### Table of lattice parameter a and density of states near the Fermi level for crystals with the cubic Laves structure

For 6 crystals with the cubic Laves structure, lattice parameter a and density of states near the Fermi level were computed using MS2 in VASP 6.6.1, and the results are collected below.

| crystal | a (Å) | DOS within 0.2 eV of the Fermi level (states/eV per atom) |
|---|---|---|
| CaIr2 | 7.4966 | 0.94 |
| ZrZn2 | 7.2966 | 1.26 |
| Ca2La | 10.1448 | 2.56 |
| LaMg2 | 8.7277 | 0.88 |
| YIr2 | 7.5008 | 0.60 |
| SrIr2 | 7.6581 | 1.00 |

The lattice parameter a ranges from 7.2966 Å for ZrZn2 to 10.1448 Å for Ca2La. For these entries, lattice parameter a and density of states near the Fermi level appear unrelated. Splitting the table, the 3 crystals that contain iridium give a mean lattice parameter a of 7.5518 Å, and the remaining ones 8.7230 Å.